**Point defects in crystals that contain oxygen: outward shift of the neighbours, defect formation energy and gap between filled and empty levels**

PBEsol calculations in VASP 6.6.1 give the outward shift of the neighbours, defect formation energy and gap between filled and empty levels of the 13 point defects in crystals that contain oxygen listed here.

```
crystal     crystal structure                                               defect  mean outward shift of neighbours (Å)  defect formation energy (eV)  gap between filled and empty levels (eV)
LaCuSeO                P4/nmm                         La vacancy, cell of 31 atoms                                 0.222                          8.63                                     0.000
Mg5CdO6                  C2/m           Mg vacancy (site 2 of 3), cell of 23 atoms                                 0.149                          7.79                                     0.000
Li3BrO                  Pm-3m                          O vacancy, cell of 39 atoms                                 0.090                          6.51                                     1.169
BaMnO3                 P6_3mc                  Mn-on-Ba antisite, cell of 30 atoms                                 0.001                          5.54                                     0.000
Mg3ZnO4                    Pm            O vacancy (site 2 of 4), cell of 31 atoms                                -0.051                          5.45                                     2.243
SiGeO4                   Cmmm  O vacancy (next to 1 Ge and 2 Si), cell of 23 atoms                                -0.173                          4.82                                     3.097
HfSnO4                   Cmmm  O vacancy (next to 1 Hf and 2 Sn), cell of 23 atoms                                -0.060                          4.49                                     1.005
SiGe3O8                  C2/m            O vacancy (site 3 of 3), cell of 35 atoms                                 0.000                          4.48                                     2.329
RbNaH2O2                   Pm            O vacancy (6-fold site), cell of 35 atoms                                -1.070                          3.69                                     2.410
MgZn2Cd3O6               P3m1                  Cd-on-Mg antisite, cell of 48 atoms                                 0.170                          3.27                                     0.000
LiNO3                    R-3c                          N vacancy, cell of 39 atoms                                -0.361                          2.96                                     1.059
TiFe2PbO6                  R3           Fe vacancy (site 1 of 2), cell of 39 atoms                                 0.259                          2.81                                     0.129
GaCuO2                   R-3m                         Cu vacancy, cell of 27 atoms                                 0.023                          1.12                                     0.000
```

The outward shift of the neighbours mostly falls as the gap between filled and empty levels rises: a larger gap between filled and empty levels tends to mean a smaller outward shift of the neighbours. Exceptions exist. For the O vacancy in SiGe3O8, the gap between filled and empty levels is 2.329 eV and the outward shift of the neighbours 0.000 Å, for the N vacancy in LiNO3 they are 1.059 eV and -0.361 Å, so the gap between filled and empty levels of the O vacancy in SiGe3O8 is larger while its outward shift of the neighbours is larger. All defects are neutral. Their energies assume that atoms are exchanged with the pure elements.